# Calculated ionisation energy and electron affinity of sheets that contain selenium

The table below gives the ionisation energy and electron affinity for 11 sheets that contain selenium, all of them calculated with r2SCAN+rVV10 in VASP. All calculations start from structures that I relaxed previously with r2SCAN+D3(BJ).

| crystal | form | ionisation energy (eV) | electron affinity (eV) |
|---|---|---|---|
| MoSe2 | 2 layers | 5.3 | 4.0 |
| BiSbTe2Se | single layer | 5.3 | 4.4 |
| HfTeSe | 3 layers | 4.9 | 4.8 |
| Sb2Se3 | single layer | 5.6 | 4.8 |
| ZrSe3 | 2 layers | 5.6 | 5.0 |
| ZrHfSe4 | single layer | 5.9 | 5.1 |
| BiSbTeSe2 | single layer | 5.8 | 4.7 |
| PtSeS | 2 layers | 6.3 | 5.1 |
| HfSe2 | single layer | 5.9 | 4.9 |
| Zr3Se2S4 | 2 layers | 6.5 | 5.3 |
| Nb2SeS3Br4 | 2 layers | 5.8 | 4.2 |

The electron affinity ranges from 4.0 eV for MoSe2 to 5.3 eV for Zr3Se2S4. I observe a general tendency for the electron affinity to be larger in crystals whose ionisation energy is higher, with some exceptions. An exception is Nb2SeS3Br4: its ionisation energy of 5.8 eV is higher than that of HfTeSe (4.9 eV), but its electron affinity is smaller, 4.2 eV compared with 4.8 eV. The mean electron affinity is 5.1 eV among the 3 crystals that contain zirconium and 4.6 eV among those that do not.